Band gap, density and mean nearest-neighbour distance of crystals of space group P-4m2 that contain tellurium

Calculated values of the band gap, density and mean nearest-neighbour distance for 16 crystals of space group P-4m2 that contain tellurium are collected in the table. The calculations used LDA in CP2K.

| crystal | band gap (eV) | density (g/cm³) | mean nearest-neighbour distance (Å) |
|---|---|---|---|
| Zn6Te5Se | 1.19 | 5.82 | 2.5684 |
| HgZnTe2 | 0.22 | 7.10 | 2.6674 |
| MgZnTe2 | 1.56 | 4.76 | 2.6629 |
| Zn2TeS | 0.86 | 5.29 | 2.4075 |
| HgCdTe2 | 0.00 | 6.98 | 2.7972 |
| ZnSnTe2 | 0.00 | 5.32 | 2.7338 |
| Hg4TeS3 | 0.00 | 7.92 | 2.5692 |
| ZnPbTe2 | 0.00 | 6.29 | 2.7428 |
| Cd3HgTe4 | 0.30 | 6.47 | 2.7944 |
| CrCuTe2 | 0.00 | 5.99 | 2.5459 |
| MgCdTe2 | 1.39 | 4.88 | 2.7823 |
| ZnCd3Te4 | 0.77 | 5.94 | 2.7298 |
| MgMn3Te4 | 1.31 | 4.91 | 2.6640 |
| CsKMgTe2 | 1.14 | 3.76 | 3.1551 |
| Hg2TeSe | 0.00 | 8.15 | 2.6909 |
| Zn2TeSe | 0.91 | 5.71 | 2.4859 |

On the whole, the density is lower where the band gap is larger. The tendency does not hold for Cd3HgTe4 and ZnSnTe2: Cd3HgTe4 has the larger band gap, 0.30 eV against 0.00 eV, but a higher density, 6.47 g/cm³ against 5.32 g/cm³. Averaged over the 4 crystals that contain magnesium, the band gap is 1.35 eV, compared with 0.35 eV for the rest.

Compared with measurement, band gaps from LDA are usually too small.